### Elastic constant C44 and elastic constant C11 of crystals of three elements

For 10 crystals of three elements we calculated the elastic constant C44 and elastic constant C11 with PBE, using VASP 6.6.1. The results are collected in the table below. Unlike the other columns, the mean atomic mass needs no calculation, since the formula alone determines it.

```
crystal,C44 (GPa),mean atomic mass (u),C11 (GPa)
B2PN (P-4m2),240.05,16.7,497.1
InB3N4 (P-43m),147.75,25.4,438.7
AlRu2W (Heusler),117.28,103.2,270.1
Al5Ni2Cu3 (P4/mmm),102.81,44.3,170.0
LaIn2N3 (P-3m1),54.57,68.4,226.2
BaMg2P2 (P-3m1),42.43,49.6,97.7
Mg2TeS (P4/mmm),35.98,52.1,107.9
YRuBi (half-Heusler),27.98,133.0,147.9
Ca3Se2S (P-6m2),26.47,51.7,88.7
In2AsP (P3m1),22.62,83.9,92.0
```

Of the crystals listed, B2PN has the highest elastic constant C11 (497.1 GPa) and Ca3Se2S has the lowest elastic constant C11 (88.7 GPa). Sorting by elastic constant C44 and by elastic constant C11 gives broadly similar orders, since crystals with a higher elastic constant C44 tend to have a higher elastic constant C11. When BaMg2P2 and YRuBi are compared, the tendency is reversed: BaMg2P2 has the higher elastic constant C44, 42.43 GPa against 27.98 GPa, yet its elastic constant C11 is lower, 97.7 GPa against 147.9 GPa. Averaged over the 3 crystals that contain nitrogen, the elastic constant C11 is 387.3 GPa, compared with 139.2 GPa for the remaining crystals.